This memo covers 6 crystals of space group P6/mmm that contain boron. For each one the table gives volume per atom, formation energy, lattice parameter c and density, as calculated with WC in GPAW 26.7.0.

| crystal | volume per atom (Å³) | formation energy (eV/atom) | c (Å) | density (g/cm³) |
|---|---|---|---|---|
| VB2 | 7.73 | -0.7634 | 3.01 | 5.194 |
| TaB2 | 9.08 | -0.6889 | 3.30 | 12.347 |
| YB2 | 11.82 | -0.6344 | 3.82 | 5.175 |
| ScB2 | 9.84 | -0.8944 | 3.49 | 3.745 |
| TiB2 | 8.41 | -1.1035 | 3.20 | 4.574 |
| MgB2 | 9.50 | -0.1423 | 3.51 | 2.676 |

The highest formation energy in the table belongs to MgB2, at -0.1423 eV/atom, and the lowest to TiB2, at -1.1035 eV/atom. In most cases a larger lattice parameter c goes along with a higher formation energy. YB2 and MgB2 are a case where it does not hold. YB2 has 3.82 Å for lattice parameter c and MgB2 has 3.51 Å, yet the formation energy of YB2 is lower, at -0.6344 eV/atom against -0.1423 eV/atom. ScB2 and MgB2 have nearly the same lattice parameter c (3.49 Å and 3.51 Å), but their values for formation energy differ clearly: -0.8944 eV/atom against -0.1423 eV/atom.